Below are the bulk modulus and elastic constant C33 for 14 crystals that contain titanium. I computed every value with PBE in the unnamed code.

```
crystal	structure	bulk modulus (GPa)	C33 (GPa)
TiMo2N3	P-3m1	322.4	731
TiAlIr2	P4/mmm	228.6	338
HfTiSi2O8	I-4m2	210.4	434
Ti2AlN3	P6_3mc	190.9	288
Ti2AlCuO6	R3	186.2	281
Sc4Ti3O12	R-3	182.0	206
Ti4CrFe2Ni	R3m	176.6	260
BaSr2Ti3O9	P-3m1	167.8	317
Ba2TiTaO6	P4/mmm	163.8	282
Ti2InNi2P	R3m	133.7	226
CaMgTi2P4	P4/mmm	89.9	208
CaTiTeO2	P3m1	84.3	130
TiO2	P3_221	74.3	101
Mg2ZrTiS6	R3	72.3	113
```

TiMo2N3 has the highest bulk modulus in the table (322.4 GPa), and Mg2ZrTiS6 has the lowest bulk modulus (72.3 GPa). Where the elastic constant C33 is higher, the bulk modulus is usually higher too. The rule is not strict. Compare BaSr2Ti3O9 and Ti2AlCuO6. The elastic constant C33 of BaSr2Ti3O9 is higher (317 GPa against 281 GPa), and still its bulk modulus is lower (167.8 GPa against 186.2 GPa).